This table holds calculated distance to the site's neighbours and density of states near the Fermi level for 9 point defects in crystals that contain carbon. The method is PBEsol, and the program is VASP.

```
crystal      crystal structure                                          defect  mean distance to neighbours (Å)  DOS within 0.4 eV of the Fermi level (states/eV per atom)
BAsC2                     Pmm2    25% O, +1% biaxial strain in the (100) plane                            2.195                                                      0.006
Nb2WCN2                   P3m1                       S-doped, cell of 24 atoms                            2.331                                                      0.147
Si4GeC3                  P-43m                      Al-doped, cell of 32 atoms                            2.130                                                      0.192
Ti3Nb3Al2C4              P-3m1                                        16.7% Hf                            2.277                                                      0.318
Ti2CN                     R-3m                                           25% W                            2.159                                                      0.329
Hf2SnC                P6_3/mmc                       B-doped, cell of 32 atoms                            2.300                                                      0.343
Zr2SnC                P6_3/mmc                                        12.5% Ga                            3.190                                                      0.368
NbC                     I4/mmm  25% S, +1.6% biaxial strain in the (001) plane                            2.460                                                      0.460
Hf2SiC                    Imm2                                          25% Sn                            2.358                                                      0.619
```

Of all entries, Hf2SiC with 25% Sn has the highest density of states near the Fermi level (0.619 states/eV per atom) and BAsC2 with 25% O the lowest (0.006 states/eV per atom). The distance to the site's neighbours is mostly larger where the density of states near the Fermi level is higher. Compare Ti2CN with 25% W with S-doped Nb2WCN2. With 0.329 states/eV per atom, Ti2CN with 25% W has the higher density of states near the Fermi level (against 0.147 states/eV per atom), yet its distance to the site's neighbours of 2.159 Å is smaller than the 2.331 Å of S-doped Nb2WCN2.